The minimum direct gaps shown in the table for 14 crystals of space group C2 are not measured but computed, using LDA as implemented in GPAW. The structures used here were not relaxed with the same method but had been relaxed beforehand with PBE. While the other values are calculated, the mean atomic mass simply follows from the chemical formula of each crystal.

| crystal | minimum direct gap (eV) | mean atomic mass (u) |
|---|---|---|
| Si2GeO6 | 4.6 | 25.0 |
| LuYSi2O7 | 4.5 | 39.3 |
| Zr2GeO6 | 4.4 | 39.0 |
| Hf2GeO6 | 4.3 | 58.4 |
| TiSi2O6 | 4.2 | 22.2 |
| HfTi2O6 | 3.8 | 41.1 |
| Ti2GeO6 | 3.6 | 29.4 |
| Sb2AsPO8 | 3.5 | 39.8 |
| Si3SnO8 | 3.3 | 27.6 |
| Si2SnO6 | 3.3 | 30.1 |
| MgSi2SnO7 | 3.2 | 28.3 |
| Si2TeO3 | 2.6 | 38.6 |
| In2AsPO8 | 2.3 | 38.6 |
| Pb6Te3Se2S | 0.4 | 151.3 |

Si2GeO6 stands out with a minimum direct gap of 4.6 eV, the largest in the table, while the minimum direct gap of Pb6Te3Se2S, at 0.4 eV, is the smallest. No clear trend emerges when the mean atomic mass is set against the minimum direct gap for the crystals listed here. If we separate out the 4 crystals that contain germanium, their mean minimum direct gap is 4.2 eV, while the others average 3.1 eV.

Calculations of this kind do not show whether all of these crystals can actually be made, and some of them exist only on paper.